I ran HSE06 calculations in the unnamed code for 6 films with (010) faces that contain sulfur, and the table collects the resulting band gap, electron affinity and ionisation energy. For the structures themselves, a relaxation with r2SCAN was done first, and these calculations start from it.

```
crystal         crystal structure    film  band gap (eV)  electron affinity (eV)  ionisation energy (eV)
In3BiS6(010)               P2_1/m   3.9 Å           2.84                   3.921                    6.77
BaTiAg2S4(010)               I222  10.5 Å           1.75                   4.258                    6.00
Ag2S3(010)                   Fdd2  12.3 Å           2.40                   3.545                    5.95
Cu2GeS3(010)                 Imm2   5.5 Å           0.94                   4.597                    5.54
InBiS2(010)                P2_1/m  11.1 Å           0.90                   4.525                    5.43
Ga4CdBi4S(010)                R3m   4.4 Å           1.41                   3.457                    4.87
```

- In most cases, a crystal whose ionisation energy is higher also has a band gap that is larger.
- BaTiAg2S4(010) goes against this. Its ionisation energy is higher than that of Ag2S3(010) (6.00 eV against 5.95 eV), yet its band gap is smaller (1.75 eV against 2.40 eV).
- The largest band gap in the table belongs to In3BiS6(010) (2.84 eV), and the smallest to InBiS2(010) (0.90 eV).